For 12 crystals of three elements we calculated the Poisson's ratio, elastic constant C33, Debye temperature and mean nearest-neighbour distance with SevenNet-l3i5 in SevenNet 0.13.0, and the table collects those values.

```json
[
  {"crystal": "LiBiO3 (R-3c)", "Poisson's ratio": 0.263, "C33 (GPa)": 134, "elastic Debye temperature (K)": 396.5, "mean nearest-neighbour distance (Å)": 1.974},
  {"crystal": "Ta2ZnO6 (P4_2/mnm)", "Poisson's ratio": 0.318, "C33 (GPa)": 338, "elastic Debye temperature (K)": 447.3, "mean nearest-neighbour distance (Å)": 2.009},
  {"crystal": "Al4InN5 (R-3m)", "Poisson's ratio": 0.286, "C33 (GPa)": 579, "elastic Debye temperature (K)": 786.1, "mean nearest-neighbour distance (Å)": 2.080},
  {"crystal": "Hf2SN2 (P6_3/mmc)", "Poisson's ratio": 0.332, "C33 (GPa)": 246, "elastic Debye temperature (K)": 349.7, "mean nearest-neighbour distance (Å)": 2.257},
  {"crystal": "MnNiP2 (P-3m1)", "Poisson's ratio": 0.378, "C33 (GPa)": 283, "elastic Debye temperature (K)": 391.7, "mean nearest-neighbour distance (Å)": 2.318},
  {"crystal": "GaNi5As (P4/mmm)", "Poisson's ratio": 0.367, "C33 (GPa)": 190, "elastic Debye temperature (K)": 348.9, "mean nearest-neighbour distance (Å)": 2.396},
  {"crystal": "Ge2TeS3 (R-3m)", "Poisson's ratio": 0.318, "C33 (GPa)": 88, "elastic Debye temperature (K)": 230.3, "mean nearest-neighbour distance (Å)": 2.513},
  {"crystal": "KBiO2 (R-3m)", "Poisson's ratio": 0.276, "C33 (GPa)": 91, "elastic Debye temperature (K)": 282.9, "mean nearest-neighbour distance (Å)": 2.547},
  {"crystal": "SrHfCu10 (P6/mmm)", "Poisson's ratio": 0.351, "C33 (GPa)": 180, "elastic Debye temperature (K)": 282.5, "mean nearest-neighbour distance (Å)": 2.549},
  {"crystal": "Mn2CoPd (P4/mmm)", "Poisson's ratio": 0.332, "C33 (GPa)": 199, "elastic Debye temperature (K)": 378.6, "mean nearest-neighbour distance (Å)": 2.550},
  {"crystal": "InCoAu2 (P3m1)", "Poisson's ratio": 0.455, "C33 (GPa)": 191, "elastic Debye temperature (K)": 121.6, "mean nearest-neighbour distance (Å)": 2.755},
  {"crystal": "Rb2Pb3Bi (R-3m)", "Poisson's ratio": 0.375, "C33 (GPa)": 39, "elastic Debye temperature (K)": 96.2, "mean nearest-neighbour distance (Å)": 3.594}
]
```

The mean nearest-neighbour distance spans from 1.974 Å for LiBiO3 up to 3.594 Å for Rb2Pb3Bi. A crystal with a higher Debye temperature here usually has a smaller mean nearest-neighbour distance, though it isn't a strict rule. Against the trend, Mn2CoPd has a higher Debye temperature than Ge2TeS3, 378.6 K against 230.3 K, and a mean nearest-neighbour distance that is larger, 2.550 Å against 2.513 Å.